The table lists outward shift of the neighbours and maximum shift of a host atom for 11 manganese vacancies, calculated with SevenNet-0 in SevenNet.

```json
[
  {"crystal": "LiMnAs", "crystal structure": "P4/nmm", "defect": "Mn vacancy, cell of 23 atoms", "mean outward shift of neighbours (Å)": -0.004, "max. shift of a host atom (Å)": 0.044},
  {"crystal": "Mn3Si", "crystal structure": "Fm-3m", "defect": "Mn vacancy (next to 4 Mn and 4 Si), cell of 31 atoms", "mean outward shift of neighbours (Å)": -0.077, "max. shift of a host atom (Å)": 0.093},
  {"crystal": "MnS", "crystal structure": "R-3m", "defect": "Mn vacancy, cell of 27 atoms", "mean outward shift of neighbours (Å)": 0.097, "max. shift of a host atom (Å)": 0.104},
  {"crystal": "MnInNi2", "crystal structure": "Heusler", "defect": "Mn vacancy, cell of 31 atoms", "mean outward shift of neighbours (Å)": 0.087, "max. shift of a host atom (Å)": 0.107},
  {"crystal": "MnGa4", "crystal structure": "Im-3m", "defect": "Mn vacancy, cell of 29 atoms", "mean outward shift of neighbours (Å)": -0.107, "max. shift of a host atom (Å)": 0.108},
  {"crystal": "Mn2As", "crystal structure": "P4/nmm", "defect": "Mn vacancy (13-fold site), cell of 23 atoms", "mean outward shift of neighbours (Å)": -0.015, "max. shift of a host atom (Å)": 0.169},
  {"crystal": "MnSnO4", "crystal structure": "P2/m", "defect": "Mn vacancy, cell of 23 atoms", "mean outward shift of neighbours (Å)": 0.158, "max. shift of a host atom (Å)": 0.298},
  {"crystal": "Mn3NiF8", "crystal structure": "P2/m", "defect": "Mn vacancy (site 2 of 2), cell of 23 atoms", "mean outward shift of neighbours (Å)": 0.222, "max. shift of a host atom (Å)": 0.318},
  {"crystal": "MnF2", "crystal structure": "P4_2/mnm", "defect": "Mn vacancy, cell of 23 atoms", "mean outward shift of neighbours (Å)": 0.265, "max. shift of a host atom (Å)": 0.348},
  {"crystal": "Mn3O4", "crystal structure": "I4_1/amd", "defect": "Mn vacancy (site 1 of 2), cell of 27 atoms", "mean outward shift of neighbours (Å)": 0.177, "max. shift of a host atom (Å)": 0.380},
  {"crystal": "Li2MnF4", "crystal structure": "Cmmm", "defect": "Mn vacancy, cell of 27 atoms", "mean outward shift of neighbours (Å)": 0.237, "max. shift of a host atom (Å)": 0.452}
]
```

Crystals whose maximum shift of a host atom is larger tend to have a larger outward shift of the neighbours as well. This does not hold for the Mn vacancy in MnGa4 and the Mn vacancy in LiMnAs. Although the Mn vacancy in MnGa4 has the larger maximum shift of a host atom (0.108 Å against 0.044 Å), its outward shift of the neighbours of −0.107 Å is smaller than the −0.004 Å of the Mn vacancy in LiMnAs. In a further exception, the maximum shift of a host atom of the Mn vacancy in Mn2As is larger than that of the Mn vacancy in MnS, 0.169 Å against 0.104 Å, while its outward shift of the neighbours is smaller, −0.015 Å against 0.097 Å. With 0.452 Å, the Mn vacancy in Li2MnF4 tops the table in maximum shift of a host atom. At the bottom is the Mn vacancy in LiMnAs, with 0.044 Å. With almost equal maximum shifts of a host atom of 0.107 Å and 0.108 Å, the Mn vacancy in MnInNi2 and the Mn vacancy in MnGa4 still differ clearly in outward shift of the neighbours: 0.087 Å against −0.107 Å. The 3 crystals that contain fluorine have a mean maximum shift of a host atom of 0.373 Å, the others one of 0.163 Å.